## Computed ionisation energy and minimum direct gap for films that contain phosphorus

Calculated values of ionisation energy and minimum direct gap for 14 films that contain phosphorus are collected in the table. The calculations used PBE0@PBE in GPAW. All structures come from an earlier relaxation with PBEsol, a different method.

| crystal | crystal structure | film | ionisation energy (eV) | minimum direct gap (eV) |
|---|---|---|---|---|
| AlIn2SbP2(010) | Imm2 | 8.5 Å | 5.35 | 2.04 |
| Mg3P2(11-20) | P-3m1 | 6.2 Å | 5.38 | 1.99 |
| GaIn2As2P(010) | Cm | 6.2 Å | 5.77 | 2.17 |
| Al6SbAsP4(010) | Cm | 17.9 Å | 5.83 | 2.39 |
| Ga3As2P(11-20) | P3m1 | 7.9 Å | 5.83 | 2.86 |
| Ga3AsP2(010) | Cm | 17.5 Å | 5.87 | 2.75 |
| ZnSnP2(110) | I-42d | 6.0 Å | 5.96 | 1.65 |
| AlGaIn2As3P(010) | Cm | 4.1 Å | 6.06 | 3.23 |
| AlGaSbP(11-20) | R3m | 4.1 Å | 6.07 | 3.02 |
| Al2GaP2N(100) | Imm2 | 9.0 Å | 6.09 | 2.34 |
| GaP(110) | zinc blende | 7.7 Å | 6.15 | 3.18 |
| ZnGeP2(110) | I-42d | 5.8 Å | 6.20 | 1.52 |
| Al2InAsP2(11-20) | P3m1 | 6.0 Å | 6.25 | 1.99 |
| AlP(10-10) | wurtzite | 6.7 Å | 6.60 | 3.59 |

With 6.60 eV, AlP(10-10) has the highest ionisation energy in the table, while AlIn2SbP2(010) has the lowest, 5.35 eV. The minimum direct gap does not follow the ionisation energy in any clear way across these crystals.